# Volume per atom, density of states near the Fermi level, Poisson's ratio and Debye temperature of crystals of space group I4/mmm

Below are 14 crystals of space group I4/mmm. Their volume per atom, density of states near the Fermi level, Poisson's ratio and Debye temperature come from calculations with r2SCAN in the unnamed plane-wave code.

| crystal | volume per atom (Å³) | DOS within 0.2 eV of the Fermi level (states/eV per atom) | Poisson's ratio | elastic Debye temperature (K) |
|---|---|---|---|---|
| CoGe2 | 13.894 | 0.51 | 0.3750 | 294.14 |
| CuPt8 | 14.914 | 1.14 | 0.3621 | 270.56 |
| Ta8Cr | 17.335 | 1.18 | 0.3585 | 259.76 |
| Pt5Rh3 | 14.696 | 1.71 | 0.3428 | 315.56 |
| AlCd2Cu5 | 13.890 | 0.23 | 0.3347 | 318.48 |
| Ni8W | 10.930 | 1.18 | 0.3234 | 447.84 |
| TiMo2 | 15.696 | 0.76 | 0.3046 | 436.39 |
| ThOs2Ge2 | 18.390 | 0.49 | 0.2970 | 311.19 |
| Al2Ni5Pt | 11.714 | 0.52 | 0.2876 | 478.27 |
| ReGe2 | 14.828 | 0.50 | 0.2800 | 376.18 |
| LiNi8 | 10.551 | 1.15 | 0.2795 | 497.25 |
| TaAs2 | 16.629 | 0.43 | 0.2614 | 363.94 |
| YSc2InAs4 | 22.480 | 0.10 | 0.2600 | 345.74 |
| Ti2VCN2 | 9.334 | 0.40 | 0.2188 | 952.42 |

The Poisson's ratio is highest for CoGe2, at 0.3750. It is lowest for Ti2VCN2, at 0.2188. In most cases, a higher Debye temperature goes with a lower Poisson's ratio. There may be exceptions. The trend does not hold for Ni8W and YSc2InAs4. Ni8W has a Debye temperature of 447.84 K and YSc2InAs4 one of 345.74 K. Still, the Poisson's ratio of Ni8W is higher: 0.3234 against 0.2600.